### Calculated volume per atom, lattice parameter c and band gap of crystals of space group P31m

Each row of the table is one of 8 crystals of space group P31m. The columns give the volume per atom, lattice parameter c and band gap. These are results of optB88-vdW calculations in SIESTA.

```
crystal	volume per atom (Å³)	c (Å)	band gap (eV)
AlB5N6	6.75	4.35	5.37
Al5BN6	9.87	4.89	4.62
MgZn5O6	12.16	5.26	1.32
Mg5ZnO6	12.30	5.14	2.93
Sc2Al3InN6	12.88	5.42	2.66
ScAl3In2N6	13.12	5.51	2.18
Mg3Si2GeP3N3	16.65	6.07	1.58
Mg3SiGe2P3N3	17.05	6.12	1.44
```

The largest lattice parameter c in the table belongs to Mg3SiGe2P3N3, at 6.12 Å. The smallest belongs to AlB5N6, at 4.35 Å. The volume per atom and the lattice parameter c tend to rise together. There may be exceptions. Not every pair follows the trend. For Mg5ZnO6, the volume per atom is 12.30 Å³ and the lattice parameter c is 5.14 Å. For MgZn5O6, they are 12.16 Å³ and 5.26 Å. So Mg5ZnO6 has the larger volume per atom but the smaller lattice parameter c. 4 crystals in the table contain magnesium. Their mean lattice parameter c is 5.65 Å. The mean for the others is 5.04 Å.